The table lists the density and mean nearest-neighbour distance of 20 crystals that contain oxygen, calculated with MACE-MPA-0 in MACE 0.3.16.

| crystal | structure | density (g/cm³) | mean nearest-neighbour distance (Å) |
|---|---|---|---|
| TiGeO4 | P6_3mc | 2.213 | 1.76 |
| NaCa4AsO3 | P-6m2 | 2.417 | 2.38 |
| B2AsPO8 | I-4 | 3.017 | 1.50 |
| CsCuH4SO5 | Cm | 3.096 | 1.45 |
| SnO2 | C222_1 | 3.579 | 1.95 |
| RbO | Immm | 3.644 | 2.19 |
| Ca5CdO6 | P2/m | 4.041 | 2.40 |
| Mg3CdO4 | R-3m | 4.880 | 2.17 |
| Na2TaNbO6 | P4/m | 5.579 | 2.11 |
| Ti2Sn3O10 | P4_2/mnm | 5.747 | 2.00 |
| VSnO2 | R-3m | 5.931 | 2.13 |
| Sr3Cu2PbO6 | C2 | 6.360 | 2.17 |
| YbGdAl2O6 | P-3m1 | 6.521 | 1.95 |
| BaPbSO | R3m | 6.521 | 2.73 |
| SrCe2PbO6 | R3 | 6.663 | 2.30 |
| Ba2LuSbO6 | Fm-3m | 7.423 | 2.23 |
| Hf2SiGeO8 | Imm2 | 7.545 | 1.87 |
| LuGaO3 | R32 | 8.226 | 2.07 |
| LuAgO2 | R-3m | 8.242 | 2.13 |
| NbRuPb2O6 | P4/mbm | 8.642 | 2.12 |

The mean nearest-neighbour distance ranges from 1.45 Å for CsCuH4SO5 to 2.73 Å for BaPbSO. No correlation between mean nearest-neighbour distance and density can be identified from these values. For Mg3CdO4 and LuAgO2, mean nearest-neighbour distance agrees closely (2.17 Å against 2.13 Å), but density does not (4.880 g/cm³ against 8.242 g/cm³).